## Results for the work function and density of states near the Fermi level of films that contain tungsten

For 10 films that contain tungsten, the work function and density of states near the Fermi level were computed at the PBEsol level with CP2K 2026.2. The values are given in the table. The crystal structures had been relaxed with PBE before these calculations.

```
crystal         crystal structure    film  work function (eV)  DOS within 0.2 eV of the Fermi level (states/eV per atom)
W3Si4Ge2(100)                C2/m  16.0 Å                 4.5                                                      0.525
NbWSi2Ge2(010)               Amm2   9.4 Å                 4.3                                                      0.577
WMoC2(10-10)                P-3m1   5.1 Å                 4.8                                                      0.677
WSiC2(11-20)                  R3m   4.7 Å                 4.8                                                      0.448
CoWP(010)                    Pnma   7.5 Å                 4.9                                                      0.971
AlRuW(11-20)                 P3m1   7.1 Å                 4.4                                                      0.835
TiW2(100)                    Fmmm   4.8 Å                 3.7                                                      1.115
Mn2WB4(010)                  Immm   7.7 Å                 5.1                                                      0.467
Co2ReWP2(100)              Pmn2_1   3.8 Å                 5.1                                                      1.092
NbWMoC3(010)                 Amm2   5.9 Å                 4.2                                                      0.553
```

The work function and the density of states near the Fermi level did not follow each other in any evident way.